The table below lists the change in volume per atom, maximum gap near the Fermi level and distance to the site's neighbours of 16 point defects in crystals that contain germanium, calculated with r2SCAN in the unnamed plane-wave code.

```
crystal     crystal structure                      defect  change in volume (%)  max. gap near the Fermi level (eV)  mean distance to neighbours (Å)
BaGeB2O6                  R-3   S-doped, cell of 40 atoms                 3.310                               4.068                           1.8216
Sc2Ge2O7                 C2/m  In-doped, cell of 33 atoms                 3.380                               3.459                           2.0102
MgZnGe2O6                  R3   F-doped, cell of 40 atoms                 2.409                               3.441                           2.1066
ZnGeO3                   Pnma  Si-doped, cell of 40 atoms                −1.365                               2.922                           1.8211
SiGe3O8                  C2/m  Sb-doped, cell of 48 atoms                 4.268                               2.461                           1.9937
Si4GeC5                   R3m   B-doped, cell of 40 atoms                −1.543                               2.273                           1.7830
GeO2                   rutile                    6.25% Pb                 2.957                               2.085                           2.0860
Ag2GeS3                Cmc2_1  Se-doped, cell of 48 atoms                 0.512                               0.906                           2.3023
Ge3Sn3N8                   Pm  Sb-doped, cell of 28 atoms                 3.204                               0.881                           2.0227
Cu2GeO4              I4_1/amd   S-doped, cell of 28 atoms                 6.178                               0.494                           2.1814
SiGe3                   P-4m2  Ga-doped, cell of 64 atoms                 0.226                               0.492                           2.4291
Al6Ge5                   R-3c  Sn-doped, cell of 44 atoms                 1.305                               0.486                           2.7743
GeTe                      R3m                    6.25% Fe                −1.268                               0.443                           2.9526
MgCu2GeTe4              I-42m                       5% As                −1.379                               0.342                           2.4248
GeSn4Te5                   I4  In-doped, cell of 40 atoms                −0.631                               0.320                           3.1847
SiGe                     R-3m  Mg-doped, cell of 28 atoms                 1.390                               0.291                           2.5501
```

Crystals with a larger distance to the site's neighbours mostly had a smaller maximum gap near the Fermi level, though not in every case. Comparing In-doped Sc2Ge2O7 with B-doped Si4GeC5 gave an exception. In-doped Sc2Ge2O7 had a larger distance to the site's neighbours, 2.0102 Å against 1.7830 Å, and still a maximum gap near the Fermi level that was larger, 3.459 eV against 2.273 eV. The distance to the site's neighbours hardly separated In-doped Sc2Ge2O7 (2.0102 Å) from Sb-doped Ge3Sn3N8 (2.0227 Å). The maximum gap near the Fermi level did: 3.459 eV for In-doped Sc2Ge2O7, 0.881 eV for Sb-doped Ge3Sn3N8.